**Crystals with the fcc structure: longitudinal speed of sound, bulk modulus and lattice parameter a**

What follows is a table of 20 crystals with the fcc structure together with their longitudinal speed of sound, bulk modulus and lattice parameter a. The values are not measured but calculated, using PET-OMAD-S as implemented in UPET 0.3.1.

```
crystal  longitudinal speed of sound (km/s)  bulk modulus (GPa)  a (Å)
Be                                    12.26                 134   3.16
Fe                                     7.74                 300   3.40
Ru                                     6.91                 327   3.77
Al                                     6.88                  82   4.01
Mn                                     6.60                 277   3.46
Rh                                     6.36                 275   3.78
Mg                                     5.93                  41   4.48
Tc                                     5.87                 266   3.83
Ir                                     5.68                 386   3.83
Re                                     5.16                 368   3.88
Sc                                     5.06                  49   4.55
Cu                                     4.87                 152   3.56
Pd                                     4.53                 206   3.87
Ca                                     4.19                  18   5.45
Pt                                     3.83                 264   3.91
Hf                                     3.31                 110   4.42
Au                                     3.09                 161   4.08
Sr                                     2.68                  12   5.92
La                                     2.09                  28   5.13
Pb                                     2.08                  39   4.94
```

A tendency can be seen between the two properties, in that a higher longitudinal speed of sound usually comes with a smaller lattice parameter a. The tendency does not hold everywhere. Compared with Cu, Al has the higher longitudinal speed of sound (6.88 km/s against 4.87 km/s) but a lattice parameter a that is larger, 4.01 Å against 3.56 Å.

Mg and Pd form another such case. The longitudinal speed of sound of Mg (5.93 km/s) is higher than that of Pd (4.53 km/s), and still the lattice parameter a of Mg is larger, at 4.48 Å compared with 3.87 Å. Among these crystals the longitudinal speed of sound is highest for Be, at 12.26 km/s, and lowest for Pb, at 2.08 km/s.